### Table of calculated volume per atom, lattice parameter c and formation energy: crystals of space group C2/m that contain phosphorus

For 8 crystals of space group C2/m that contain phosphorus, the volume per atom, lattice parameter c and formation energy were calculated with r2SCAN, using GPAW. The results are given in the table below.

```
crystal    volume per atom (Å³)   c (Å)  formation energy (eV/atom)
CaHfPd4P4                  16.9  8.2611                       -0.78
TaAsP                      17.1  7.6973                       -0.64
CaTaPd4P4                  16.7  8.2356                       -0.58
NaPSe2                     26.7  6.0139                       -0.58
LiPSe2                     21.9  5.6265                       -0.57
WP2                        14.7  7.4792                       -0.39
Al3In5P8                   19.4  6.3671                       -0.14
AgPSe2                     23.6  5.5164                       -0.05
```

The largest lattice parameter c in the table belongs to CaHfPd4P4 (8.2611 Å), and the smallest belongs to AgPSe2 (5.5164 Å). In most cases, a larger volume per atom goes together with a smaller lattice parameter c.

Compare CaHfPd4P4 and WP2: the volume per atom is larger for CaHfPd4P4 (16.9 Å³ as opposed to 14.7 Å³), yet the lattice parameter c of CaHfPd4P4 is larger, at 8.2611 Å against 7.4792 Å. Of the crystals in the table, 3 contain selenium. Their mean lattice parameter c is 5.7189 Å, while the remaining crystals average 7.6081 Å.